**Data on density of states near the Fermi level, maximum shift of a host atom, defect formation energy and outward shift of the neighbours for point defects in crystals that contain lanthanum**

Calculations with PBEsol in VASP give the density of states near the Fermi level, maximum shift of a host atom, defect formation energy and outward shift of the neighbours of 14 point defects in crystals that contain lanthanum, collected in the table.

```
crystal       crystal structure                                                                   defect  DOS within 0.4 eV of the Fermi level (states/eV per atom)  max. shift of a host atom (Å)  defect formation energy (eV)  mean outward shift of neighbours (Å)
Ba2LaTlCu2O7               Pmm2                                             Cu vacancy, cell of 25 atoms                                                       0.32                           0.19                           1.7                                 0.130
LaAg2               cubic Laves                                      Ag-on-La antisite, cell of 24 atoms                                                       0.83                           0.27                          -0.5                                -0.044
LaCo2B2                  I4/mmm                                      La-on-Co antisite, cell of 25 atoms                                                       0.58                           0.45                           6.6                                 0.431
LaAlGe                    P-6m2                                             La vacancy, cell of 23 atoms                                                       0.42                           0.47                           3.9                                -0.142
LaZnPd2                P6_3/mmc                                             Zn vacancy, cell of 31 atoms                                                       0.47                           0.04                           1.9                                -0.022
La2CCl                     R-3m                                             Cl vacancy, cell of 27 atoms                                                       0.47                           0.08                           4.3                                -0.008
CaLaCd2                 Heusler                                      La-on-Cd antisite, cell of 32 atoms                                                       0.83                           0.19                           1.7                                 0.097
LaMnSi                   P4/nmm                                             Mn vacancy, cell of 23 atoms                                                       0.93                           0.40                           1.4                                -0.294
LaH2                   fluorite                                              H vacancy, cell of 47 atoms                                                       0.35                           0.05                           1.5                                 0.049
BaLaMg4                   F-43m                                             La vacancy, cell of 23 atoms                                                       0.94                           0.13                           1.3                                 0.043
LaOs4As12                  Im-3                                      Os-on-As antisite, cell of 34 atoms                                                       0.21                           0.16                           2.7                                -0.101
La2H5                  I4_1/amd                                             La vacancy, cell of 27 atoms                                                       0.10                           0.43                           3.5                                 0.268
LaGa2                      Cmmm  La vacancy, −2.4% biaxial strain in the (11-20) plane, cell of 23 atoms                                                       0.61                           0.38                           2.0                                -0.050
LaC2                     I4/mmm                                             La vacancy, cell of 23 atoms                                                       0.26                           0.09                           5.1                                 0.073
```

No consistent trend connects the maximum shift of a host atom with the defect formation energy here. The maximum shift of a host atom spans from 0.04 Å for the Zn vacancy in LaZnPd2 to 0.47 Å for the La vacancy in LaAlGe.